## Crystals of four elements: band gaps

The table below lists the band gaps of 6 crystals of four elements, calculated with PBE in Quantum ESPRESSO 7.5. Structural relaxation preceded the calculations and was done with PBEsol. No calculation is needed for the mean atomic mass, which is determined by the formula. For band gaps, PBE usually gives values smaller than those found in measurements.

| crystal | mean atomic mass (u) | band gap (eV) |
|---|---|---|
| CsAlMo2O8 (P-3m1) | 39.98 | 3.968 |
| LiHf2InO6 (Pmm2) | 57.47 | 2.232 |
| Ba2LaVO6 (I4/m) | 56.05 | 1.658 |
| TaIr2RuO8 (Cmm2) | 66.20 | 0.000 |
| Cs2InCoF6 (Fm-3m) | 55.36 | 0.000 |
| La3Al3N2O6 (Cm) | 44.41 | 2.516 |

There is a tendency for the mean atomic mass to be lower where the band gap is larger. Compared with Cs2InCoF6, LiHf2InO6 has the larger band gap (2.232 eV against 0.000 eV), but its mean atomic mass, 57.47 u, is higher than the 55.36 u of Cs2InCoF6.